### Films with (100) faces, calculated density of states near the Fermi level and work function

This entry records density of states near the Fermi level and work function for 7 films with (100) faces. None of the values are measured: each comes from an optB86b-vdW calculation in VASP. Before these calculations, all structures were relaxed with PBE.

```
crystal        crystal structure    film  DOS within 0.2 eV of the Fermi level (states/eV per atom)  work function (eV)
Ti2N(100)                 rutile  12.4 Å                                                       0.89                 3.5
SrPd2As2(100)             P4/nmm   9.0 Å                                                       0.55                 4.1
CsO2(100)                 I4/mmm   6.7 Å                                                       2.33                 3.8
WGe2(100)                 I4/mmm   8.4 Å                                                       0.54                 4.9
WSiGe(100)                  I4mm   8.2 Å                                                       0.56                 5.0
LaPd2As2(100)             I4/mmm   8.7 Å                                                       0.55                 4.1
TiMo(100)                   Cmmm   9.5 Å                                                       1.35                 3.9
```

The density of states near the Fermi level is highest for CsO2(100) (2.33 states/eV per atom) and lowest for WGe2(100) (0.54 states/eV per atom). Taken across the table, the crystals with the larger work function mostly show the lower density of states near the Fermi level. WSiGe(100) goes against this: its work function is larger than that of SrPd2As2(100) (5.0 eV against 4.1 eV), yet its density of states near the Fermi level is higher (0.56 states/eV per atom against 0.55 states/eV per atom).